Table of maximum atomic spin moment, density and volume per atom for crystals that contain platinum

Below are the maximum atomic spin moment, density and volume per atom of 6 crystals that contain platinum, all calculated with r2SCAN using VASP.

| crystal | structure | max. spin moment of an atom (μB) | density (g/cm³) | volume per atom (Å³) |
|---|---|---|---|---|
| Ni6PdPt | Pmm2 | 0.86 | 11.45 | 11.85 |
| Co3Pt | Cu3Au type | 2.06 | 12.65 | 12.20 |
| Fe3Co2Pt | P-3m1 | 3.13 | 10.71 | 12.42 |
| NiPt | WC type | 0.91 | 15.78 | 13.35 |
| CoPt | NiAs type | 2.08 | 15.73 | 13.41 |
| MnPtP | half-Heusler | 3.98 | 9.37 | 16.61 |

- Of the crystals in the table, MnPtP has the largest volume per atom, at 16.61 Å³, and Ni6PdPt has the smallest volume per atom, at 11.85 Å³.
- The maximum atomic spin moment and the volume per atom tend to move together in this set: crystals with a larger maximum atomic spin moment usually have a larger volume per atom.
- The tendency does not hold for Co3Pt and NiPt. With 2.06 μB against 0.91 μB, Co3Pt has the larger maximum atomic spin moment, but its volume per atom, 12.20 Å³, is smaller than that of NiPt, 13.35 Å³.